## A table of computed degree of spin polarisation near the Fermi level and maximum atomic spin moment for crystals of three elements

This table gives computed degree of spin polarisation near the Fermi level and maximum atomic spin moment for 7 crystals of three elements. The calculations used SCAN as implemented in VASP. The geometries come from an earlier relaxation with PBEsol. The calculations do not produce the mean atomic mass. We obtain it from the formula of each crystal.

```
crystal                    degree of spin polarisation (%)  mean atomic mass (u)  max. spin moment of an atom (μB)
FeNiB2 (I-4m2)                                        12.6                 34.04                              1.47
LaFeO3 (cubic perovskite)                             43.1                 48.55                              3.26
MnFe2Ni5 (Cmmm)                                       54.6                 57.51                              3.38
VSnS4 (Cmmm)                                          69.7                 49.65                              1.34
KSmO2 (P6_3/mmc)                                      95.9                 55.36                              4.92
TiOF (R-3m)                                          100.0                 27.62                              0.95
K2MoCl6 (Fm-3m)                                      100.0                 42.98                              1.79
```

The maximum atomic spin moment and the degree of spin polarisation near the Fermi level show no clear relation in this table. The 3 crystals that contain iron have a mean degree of spin polarisation near the Fermi level of 36.8 %. The remaining crystals average 91.4 %.